Here we give the density of states near the Fermi level, degree of spin polarisation near the Fermi level and maximum atomic spin moment for 18 crystals of space group I4/mmm. These are calculated values, obtained with LAK in VASP 6.6.1. Before these calculations, all structures were relaxed with a different method, PBEsol. The mean atomic mass is not a calculated result. It follows directly from the chemical formula.

<table>
<tr><th>crystal</th><th>DOS within 0.2 eV of the Fermi level (states/eV per atom)</th><th>mean atomic mass (u)</th><th>degree of spin polarisation (%)</th><th>max. spin moment of an atom (μB)</th></tr>
<tr><td>Sr2VO4</td><td>0.271</td><td>41</td><td>98</td><td>0.994</td></tr>
<tr><td>Nb2VN3</td><td>0.372</td><td>46</td><td>4</td><td>1.892</td></tr>
<tr><td>Nb2CrN3</td><td>0.388</td><td>47</td><td>20</td><td>2.887</td></tr>
<tr><td>Sr2RhO4</td><td>0.299</td><td>49</td><td>90</td><td>0.636</td></tr>
<tr><td>YMn2Si2</td><td>0.501</td><td>51</td><td>37</td><td>2.444</td></tr>
<tr><td>NbRu2N3</td><td>0.384</td><td>56</td><td>57</td><td>0.425</td></tr>
<tr><td>La2CoO4</td><td>0.107</td><td>57</td><td>23</td><td>2.361</td></tr>
<tr><td>FeNi2</td><td>0.570</td><td>58</td><td>58</td><td>2.955</td></tr>
<tr><td>FeNi3</td><td>0.745</td><td>58</td><td>67</td><td>3.138</td></tr>
<tr><td>LaMn2Si2</td><td>0.593</td><td>61</td><td>41</td><td>2.474</td></tr>
<tr><td>NdMn2Si2</td><td>0.605</td><td>62</td><td>35</td><td>2.698</td></tr>
<tr><td>SmMn2Si2</td><td>0.827</td><td>63</td><td>7</td><td>5.021</td></tr>
<tr><td>BaCo2As2</td><td>0.657</td><td>81</td><td>31</td><td>0.603</td></tr>
<tr><td>Fe2NiPt</td><td>0.531</td><td>91</td><td>54</td><td>3.100</td></tr>
<tr><td>VPd3</td><td>0.629</td><td>93</td><td>36</td><td>1.050</td></tr>
<tr><td>TiAg3</td><td>0.499</td><td>93</td><td>12</td><td>0.680</td></tr>
<tr><td>Fe2PdPt</td><td>0.520</td><td>103</td><td>57</td><td>3.249</td></tr>
<tr><td>Ni2Pt</td><td>0.965</td><td>104</td><td>68</td><td>0.881</td></tr>
</table>

On the whole, the higher the density of states near the Fermi level, the higher the mean atomic mass. Compare FeNi3 and TiAg3. The density of states near the Fermi level of FeNi3 (0.745 states/eV per atom) is higher than that of TiAg3 (0.499 states/eV per atom), but the mean atomic mass of FeNi3 (58 u) is lower than that of TiAg3 (93 u). Although the density of states near the Fermi level of YMn2Si2 (0.501 states/eV per atom) is close to that of TiAg3 (0.499 states/eV per atom), their mean atomic mass differs clearly, at 51 u and 93 u. The density of states near the Fermi level ranges from 0.107 states/eV per atom for La2CoO4 to 0.965 states/eV per atom for Ni2Pt. Mean density of states near the Fermi level: 0.226 states/eV per atom for the 3 crystals that contain oxygen, 0.586 states/eV per atom for all others.